This table holds lattice parameter a and effective electron mass for 6 crystals of space group I-4, each obtained from HISS calculations run in the unnamed code.

```
crystal       a (Å)  electron mass (mₑ)
MgBePb2As4   5.8485                 0.1
CdCuAgGeTe4  6.2700                 0.1
MgCuAgSiSe4  5.7546                 0.2
LiGa2AgSe4   5.9359                 0.2
MgBeGe2As4   5.6096                 0.2
MgBeSi2As4   5.5535                 0.3
```

The lattice parameter a ranges from 5.5535 Å for MgBeSi2As4 to 6.2700 Å for CdCuAgGeTe4. As a rule, the entries with larger lattice parameters a show smaller effective electron masses. Counterexample: LiGa2AgSe4, lattice parameter a 5.9359 Å, effective electron mass 0.2 mₑ, against MgBePb2As4, lattice parameter a 5.8485 Å, effective electron mass 0.1 mₑ. The lattice parameter a is larger for LiGa2AgSe4, the effective electron mass larger. For the remaining entries the mean lattice parameter a is 5.9868 Å, against 5.6705 Å for the 3 that contain beryllium.